## Crystals of four elements: mean nearest-neighbour distance and minimum optical phonon frequency

Below are 12 crystals of four elements with their mean nearest-neighbour distance and minimum optical phonon frequency. The values come from PET-MAD-S 1.6 calculations in UPET 0.3.1. Unlike the other columns, the mean atomic mass comes directly from the formula.

| crystal | structure | mean nearest-neighbour distance (Å) | mean atomic mass (u) | min. optical phonon at Γ (cm⁻¹) |
|---|---|---|---|---|
| MgZr4GeC2 | P-6m2 | 2.502 | 60.7 | 64.77 |
| Zn4PTe2Br | Pmm2 | 2.437 | 78.4 | 26.60 |
| NbMoSiC | R3m | 2.272 | 57.2 | 184.22 |
| TaW2SiGe5 | Cm | 2.675 | 104.4 | 135.45 |
| ScCuNF | P3m1 | 1.947 | 35.4 | -122.86 |
| AlB6Sb3N4 | Cm | 1.825 | 36.7 | -77.75 |
| TiRuCN | Cm | 2.020 | 43.7 | 76.96 |
| Ta2VCN2 | Amm2 | 2.005 | 75.5 | 178.69 |
| ScAlBiN3 | P3m1 | 2.211 | 53.8 | 61.47 |
| Sr2ZnMoO6 | Fm-3m | 2.101 | 43.3 | -134.68 |
| AlGa4As4N | R3m | 2.292 | 62.0 | 46.25 |
| LiAgB2H8 | P3m1 | 1.344 | 12.0 | -411.34 |

NbMoSiC has the highest minimum optical phonon frequency in the table (184.22 cm⁻¹) and LiAgB2H8 the lowest (-411.34 cm⁻¹). Where the mean atomic mass is higher, the minimum optical phonon frequency is mostly higher too. Zn4PTe2Br and NbMoSiC go against this: Zn4PTe2Br has the higher mean atomic mass (78.4 u against 57.2 u), yet its minimum optical phonon frequency is lower (26.60 cm⁻¹ against 184.22 cm⁻¹). The 4 crystals that contain carbon have a mean minimum optical phonon frequency of 126.16 cm⁻¹. The others average -59.61 cm⁻¹. A negative frequency in the table stands for an imaginary phonon mode, so the structure is not stable in the form considered.